The table below covers 13 crystals of space group Fm-3m. Its columns give the density, shear modulus and elastic constant C12. None of these values was measured. They come from PBEsol calculations in VASP 6.6.1.

| crystal | density (g/cm³) | shear modulus (GPa) | C12 (GPa) |
|---|---|---|---|
| Rb3Bi | 4.4 | 5.4 | 10.1 |
| Cs2PbCl6 | 4.0 | 5.9 | 8.1 |
| Cs2VPbI6 | 5.1 | 10.0 | 9.0 |
| LaH3 | 5.7 | 30.4 | 82.3 |
| Sr6ZrO8 | 4.8 | 58.5 | 51.1 |
| Ba2FeWO6 | 7.8 | 74.3 | 113.9 |
| BaSrNb2O6 | 6.4 | 91.5 | 100.7 |
| BaCaZr2O6 | 5.3 | 94.2 | 78.9 |
| Ba2ZrSnO6 | 6.7 | 95.7 | 89.0 |
| Sr2GaSbO6 | 6.3 | 97.3 | 106.2 |
| BaTi2PbO6 | 7.2 | 107.5 | 119.4 |
| Rb2TaNbO6 | 6.9 | 126.7 | 84.8 |
| LaYAl2O6 | 6.1 | 144.2 | 127.5 |

Crystals with a higher density tend to have a higher elastic constant C12 as well. The tendency does not always hold. For Rb2TaNbO6 the density is 6.9 g/cm³, for LaYAl2O6 it is 6.1 g/cm³. The elastic constant C12 of Rb2TaNbO6 is 84.8 GPa, which is lower than the 127.5 GPa of LaYAl2O6. Also look at Ba2ZrSnO6 and Sr2GaSbO6. With 6.7 g/cm³, Ba2ZrSnO6 has a higher density than Sr2GaSbO6, which has 6.3 g/cm³. The elastic constant C12 does not follow. It is 89.0 GPa for Ba2ZrSnO6 and 106.2 GPa for Sr2GaSbO6. So the elastic constant C12 of Ba2ZrSnO6 is lower. Of all crystals here, Ba2FeWO6 has the highest density: 7.8 g/cm³. Cs2PbCl6 has the lowest density: 4.0 g/cm³. Among the crystals that contain oxygen, 9 in all, the mean density is 6.4 g/cm³. Among the others it is 4.8 g/cm³. Some of these crystals exist only on paper. Calculations of this kind cannot show which of them can be made.